Calculated elastic constant C12, elastic constant C11 and shear modulus for crystals that contain yttrium

MACE-MPA-0 calculations in MACE supplied the elastic constant C12, elastic constant C11 and shear modulus of the 10 crystals that contain yttrium in the following table.

```
crystal       structure  C12 (GPa)  C11 (GPa)  shear modulus (GPa)
YTaW4             F-43m      181.8     303.46                71.49
LaYTi2O6          Fm-3m      138.2     366.15                83.64
LaY2ScO6             R3      120.7     242.56                60.12
YCo3Ir2          P6/mmm      106.4     243.94                71.12
Y2Sc3N5          I4/mmm       75.8     380.18               142.37
YAuSn      half-Heusler       63.2     126.48                37.21
Y2SeO2            P-3m1       58.5     153.30                55.32
YSn3         Cu3Au type       54.1      73.11                18.09
Y3InO             Pm-3m       42.6     126.95                46.38
LaYBe3As4         P-6m2       38.4     113.60                32.76
```

Sorting the table by elastic constant C11 shows the elastic constant C12 increasing for the most part. An exception is Y2Sc3N5: its elastic constant C11 is higher than that of YTaW4 (380.18 GPa against 303.46 GPa), yet its elastic constant C12 is lower (75.8 GPa against 181.8 GPa).